## The ionisation energy and minimum direct gap of films with (11-20) faces

The table below gives the ionisation energy and minimum direct gap of 11 films with (11-20) faces, calculated with PBE in VASP.

| crystal | crystal structure | film | ionisation energy (eV) | minimum direct gap (eV) |
|---|---|---|---|---|
| Zn3CdSe2S2(11-20) | P3m1 | 8.0 Å | 5.9 | 1.9 |
| Si5Ge(11-20) | P3m1 | 5.9 Å, H-capped | 4.8 | 1.5 |
| SiSn(11-20) | R-3m | 8.5 Å, H-capped | 4.5 | 0.9 |
| AlGaPN(11-20) | P3m1 | 5.3 Å | 5.4 | 1.2 |
| Mg2SeS(11-20) | P3m1 | 10.3 Å | 6.2 | 2.9 |
| Ge5Sn(11-20) | P3m1 | 6.3 Å, H-capped | 4.7 | 1.3 |
| ScTlS2(11-20) | P6_3/mmc | 7.6 Å | 4.7 | 1.8 |
| CsGeBr3(11-20) | R3m | 8.0 Å | 5.8 | 2.6 |
| Mg4SiGe(11-20) | R-3m | 9.0 Å | 3.8 | 0.4 |
| Al4SbAs3(11-20) | R3m | 6.2 Å | 5.1 | 0.2 |
| ZnSe(11-20) | wurtzite | 10.1 Å | 5.8 | 1.9 |

If we sort the table by minimum direct gap, Mg2SeS(11-20) comes out on top with 2.9 eV and Al4SbAs3(11-20) at the bottom with 0.2 eV. You will see that minimum direct gap and ionisation energy tend to rise together: where the minimum direct gap is larger, the ionisation energy is mostly higher as well. A counterexample is ScTlS2(11-20), which has a larger minimum direct gap than AlGaPN(11-20) (1.8 eV against 1.2 eV) and still an ionisation energy that is lower (4.7 eV against 5.4 eV). Another pair that goes against the trend is Ge5Sn(11-20) and Al4SbAs3(11-20). The minimum direct gap of Ge5Sn(11-20) is larger, 1.3 eV versus 0.2 eV, but its ionisation energy of 4.7 eV is lower than the 5.1 eV of Al4SbAs3(11-20).